This data set lists the surface energy, density of states near the Fermi level and work function of 9 films that contain molybdenum, all calculated with PBEsol in VASP 6.6.1.

```
crystal	crystal structure	film	surface energy (J/m²)	DOS within 0.2 eV of the Fermi level (states/eV per atom)	work function (eV)
GaMoAs(100)	I4mm	4.9 Å	1.764	0.56	4.68
W2Mo3(010)	Fmmm	6.7 Å	3.392	0.99	4.88
NbMo(100)	Cmmm	8.0 Å	3.289	1.09	3.84
MoSi2C3(010)	Imm2	9.6 Å	1.717	0.35	5.24
MoP(10-10)	NiAs type	11.1 Å	1.684	0.52	4.82
TiRuMo2N2(100)	Imm2	6.3 Å	2.017	0.65	4.13
MoB(001)	Cmcm	10.7 Å	3.812	0.61	4.39
TiMoSi2(100)	Imm2	4.6 Å	2.291	0.64	3.97
NbMoN2(11-20)	P-6m2	4.3 Å	2.688	0.73	3.90
```

Of all crystals in the table, NbMo(100) has the highest density of states near the Fermi level (1.09 states/eV per atom) and MoSi2C3(010) the lowest (0.35 states/eV per atom). The surface energy and the density of states near the Fermi level tend to go together in this table: a higher surface energy usually comes with a higher density of states near the Fermi level. Not every pair follows the trend. MoB(001), whose surface energy is higher than that of NbMoN2(11-20) (3.812 J/m² versus 2.688 J/m²), has a density of states near the Fermi level of 0.61 states/eV per atom, which is lower than the 0.73 states/eV per atom found for NbMoN2(11-20).